Table of bulk modulus and elastic constant C44 for crystals of space group P3m1

The bulk modulus and elastic constant C44 of 10 crystals of space group P3m1 are listed below. They were computed with SevenNet, using SevenNet-l3i5.

| crystal | bulk modulus (GPa) | C44 (GPa) |
|---|---|---|
| NbMoN2 | 322 | 100.20 |
| Zr3WMo2N6 | 278 | 95.25 |
| SrMg2CO | 62 | 37.16 |
| MgHg2S3 | 48 | 13.13 |
| Cd2Hg2SeS3 | 49 | 12.37 |
| GaInBAs3 | 57 | 19.95 |
| ZrHfSiN3 | 227 | 109.79 |
| Ge3Pb | 50 | 12.42 |
| VMoN2 | 305 | 104.05 |
| GaInN2 | 141 | 55.40 |

The bulk modulus and the elastic constant C44 tend to rise together. Where the bulk modulus is higher, the elastic constant C44 is mostly higher too. NbMoN2 does not fit the pattern when set beside ZrHfSiN3. Its bulk modulus is higher (322 GPa against 227 GPa). Its elastic constant C44 is lower (100.20 GPa against 109.79 GPa). The 5 crystals that contain nitrogen have a mean elastic constant C44 of 92.94 GPa. For the others, the mean is 19.01 GPa. The elastic constant C44 of ZrHfSiN3 is 109.79 GPa, the highest in the table. The elastic constant C44 of Cd2Hg2SeS3 is 12.37 GPa, the lowest.